Data: defect formation energy and maximum shift of a host atom of 13 point defects in crystals that contain iodine, each value calculated in SevenNet with SevenNet-0.

| crystal | crystal structure | defect | defect formation energy (eV) | max. shift of a host atom (Å) |
|---|---|---|---|---|
| La2C2IBr | – | Br-on-I antisite, sheet, cell of 24 atoms | -0.640 | 0.02 |
| TlI | I4/mmm | Tl vacancy, +1% biaxial strain in the (001) plane, cell of 31 atoms | -0.711 | 0.07 |
| Li4IN | R-3m | I vacancy, cell of 23 atoms | 2.947 | 0.09 |
| LaBi2IO4 | P4/mmm | I-on-Bi antisite, cell of 32 atoms | 2.836 | 0.10 |
| Hf2Si2PI | P4mm | P vacancy, cell of 23 atoms | 1.794 | 0.11 |
| SrI2 | Pnma | Sr vacancy, cell of 23 atoms | 4.640 | 0.16 |
| PbIF | – | I vacancy, sheet, cell of 23 atoms | 1.628 | 0.19 |
| FePI | Pmn2_1 | Cu interstitial, cell of 25 atoms | 1.069 | 0.23 |
| Cs2SnI6 | Fm-3m | Sn vacancy, cell of 35 atoms | 3.998 | 0.23 |
| CsRbI2 | R-3m | I vacancy, cell of 27 atoms | 1.710 | 0.36 |
| K4I3Cl | Pm-3m | K vacancy (next to 2 Cl and 4 I), cell of 31 atoms | 2.305 | 0.38 |
| MgCdI4 | – | I vacancy (next to 2 Cd and 1 Mg), sheet, cell of 35 atoms | 1.195 | 0.39 |
| MgHf2IN3 | P4/mmm | N interstitial, cell of 29 atoms | 1.379 | 0.57 |

The largest maximum shift of a host atom belongs to the N interstitial in MgHf2IN3 (0.57 Å), the smallest maximum shift of a host atom to the Br-on-I antisite in La2C2IBr (0.02 Å). Sorting by the defect formation energy does not give any clear pattern in the maximum shift of a host atom. The defects considered carry no charge, and the reference for exchanged atoms is the pure elements.